The table that follows reports the density, mean nearest-neighbour distance and formation energy of 11 crystals that contain silicon, each calculated with r2SCAN in VASP.

<table>
<tr><th>crystal</th><th>structure</th><th>density (g/cm³)</th><th>mean nearest-neighbour distance (Å)</th><th>formation energy (eV/atom)</th></tr>
<tr><td>Si14GePb</td><td>P-42m</td><td>3.283</td><td>2.3834</td><td>0.0965</td></tr>
<tr><td>ZrW3Si4Ge</td><td>Cm</td><td>10.192</td><td>2.6094</td><td>-0.0637</td></tr>
<tr><td>Ta4V6SiSn</td><td>P-3m1</td><td>10.620</td><td>2.6054</td><td>-0.2170</td></tr>
<tr><td>MgGa2SiAs4</td><td>Aem2</td><td>4.414</td><td>2.4068</td><td>-0.4019</td></tr>
<tr><td>HfTi2VSi8</td><td>Pm</td><td>5.288</td><td>2.4928</td><td>-0.4573</td></tr>
<tr><td>SrSiAs2</td><td>I-42d</td><td>4.325</td><td>2.5483</td><td>-0.7530</td></tr>
<tr><td>HfIr2MoSi2</td><td>Pmn2_1</td><td>13.323</td><td>2.4902</td><td>-0.8824</td></tr>
<tr><td>Cu2SiO4</td><td>I-42m</td><td>4.551</td><td>1.7272</td><td>-1.6425</td></tr>
<tr><td>W3SiO8</td><td>Immm</td><td>9.593</td><td>1.8567</td><td>-2.1765</td></tr>
<tr><td>MgZnSi2GeO8</td><td>Cm</td><td>4.167</td><td>1.7105</td><td>-2.4716</td></tr>
<tr><td>LaYSi2O7</td><td>C2/m</td><td>4.355</td><td>1.7531</td><td>-3.5212</td></tr>
</table>

Of all the entries, ZrW3Si4Ge reaches the largest mean nearest-neighbour distance, 2.6094 Å, whereas MgZnSi2GeO8 shows the smallest, 1.7105 Å. There is a broad tendency for the mean nearest-neighbour distance to be larger in crystals whose formation energy is higher. An exception is Si14GePb: its formation energy is higher than that of SrSiAs2 (0.0965 eV/atom against -0.7530 eV/atom), yet its mean nearest-neighbour distance is smaller (2.3834 Å against 2.5483 Å). It should be kept in mind that the calculations say nothing about whether each of these crystals can actually be made, and some are known only on paper.